Here 13 crystals that contain boron are set side by side by their formation energy and effective hole mass. Every value was computed with PBE using VASP 6.6.1.

| crystal | structure | formation energy (eV/atom) | hole mass (mₑ) |
|---|---|---|---|
| B4Sb2AsP | P-42m | 0.1792 | 0.27 |
| AlGaB4As6 | Cm | 0.0162 | 0.25 |
| B4SbAsP2 | Cm | −0.0185 | 0.26 |
| InB2PN2 | P3m1 | −0.0418 | 0.29 |
| BPS4 | I-4 | −0.2709 | 0.59 |
| Ga3BP4 | P-43m | −0.2841 | 0.30 |
| Al3In4BN8 | Cm | −0.3385 | 0.44 |
| Al2GaB3P3N3 | P31m | −0.6406 | 0.41 |
| Cs2GaBSe6 | P2_1 | −0.6914 | 1.69 |
| Al5In2BN8 | P3m1 | −0.7608 | 0.75 |
| Y3Al2BN6 | P3m1 | −0.9264 | 3.43 |
| Li2AlBS4 | I-4 | −1.0244 | 0.60 |
| InB3O6 | C2 | −2.2121 | 2.72 |

There is a general trend linking the two properties. Crystals whose formation energy is higher mostly have an effective hole mass that is smaller. The trend does not always hold. BPS4 has a higher formation energy than Al2GaB3P3N3 (−0.2709 eV/atom against −0.6406 eV/atom), yet its effective hole mass is larger: 0.59 mₑ compared with 0.41 mₑ. Of all the crystals listed, Y3Al2BN6 has the largest effective hole mass, namely 3.43 mₑ, and AlGaB4As6 the smallest, namely 0.25 mₑ. Averaged over the 6 crystals that contain phosphorus, the effective hole mass comes to 0.35 mₑ. The remaining crystals average 1.41 mₑ.